Using GPAW 26.7.0 at the PBEsol level, we calculated the minimum direct gap, density and volume per atom of 8 crystals of space group P6_3/mmc. The values are listed below.

| crystal | minimum direct gap (eV) | density (g/cm³) | volume per atom (Å³) |
|---|---|---|---|
| KBeSb | 1.13 | 3.5 | 26.87 |
| KZnAs | 0.42 | 3.9 | 25.68 |
| NaS | 1.18 | 2.1 | 21.60 |
| NaNbSe2 | 1.22 | 5.7 | 19.88 |
| Ba3ReH7 | 0.59 | 5.1 | 17.81 |
| YGaO3 | 2.70 | 5.5 | 12.42 |
| LuGaO3 | 2.44 | 8.0 | 12.11 |
| CaReH9 | 3.00 | 4.5 | 7.93 |

On the whole, the minimum direct gap is smaller where the volume per atom is larger. Compare NaS with Ba3ReH7: NaS has the larger volume per atom (21.60 Å³ against 17.81 Å³) but the larger minimum direct gap (1.18 eV against 0.59 eV). Of the crystals in the table, KBeSb has the largest volume per atom (26.87 Å³) and CaReH9 the smallest volume per atom (7.93 Å³).